### Results for crystals that contain oxygen: mean nearest-neighbour distance, maximum zone-centre phonon frequency without LO shift and minimum optical phonon frequency

Below are 14 crystals that contain oxygen with their mean nearest-neighbour distance, maximum zone-centre phonon frequency without LO shift and minimum optical phonon frequency, each calculated in MACE using MACE-MPA-0.

```
crystal              mean nearest-neighbour distance (Å)  max. phonon at Γ, no LO shift (cm⁻¹)  min. optical phonon at Γ (cm⁻¹)
La4Te3O3 (P2/m)                                   2.6380                                337.29                          -149.41
NaAuO2 (P-3m1)                                    2.3220                                345.29                          -274.30
NaScO2 (R-3m)                                     2.2314                                507.65                           154.73
Ba2BiSbO6 (R-3)                                   2.2147                                665.31                            43.97
SrZr2PbO6 (I4mm)                                  2.1751                                779.84                          -105.74
Ba2LaInCu2O7 (Pmm2)                               2.1692                                502.78                            56.08
ScInO2 (P6_3/mmc)                                 2.1623                                533.24                            28.62
LaIrPb2O6 (R-3)                                   2.1472                                610.93                            47.86
Na2NbAgO4 (P-6m2)                                 2.0777                                762.21                           -93.55
HfNbO4 (P2_1)                                     2.0773                                633.05                           103.13
KZrTiBiO6 (Cm)                                    2.0318                                813.61                            78.35
Zr2TiTaO8 (C2/m)                                  2.0254                                720.32                            40.91
AlRuBi2O6 (C2/m)                                  1.9883                                624.89                          -165.60
ScPO4 (I-4)                                       1.6085                               1044.15                            46.65
```

The mean nearest-neighbour distance and the minimum optical phonon frequency show no clear relation here.

A negative value in the table stands for an imaginary frequency. Any imaginary frequency shows that the structure is not stable in this form.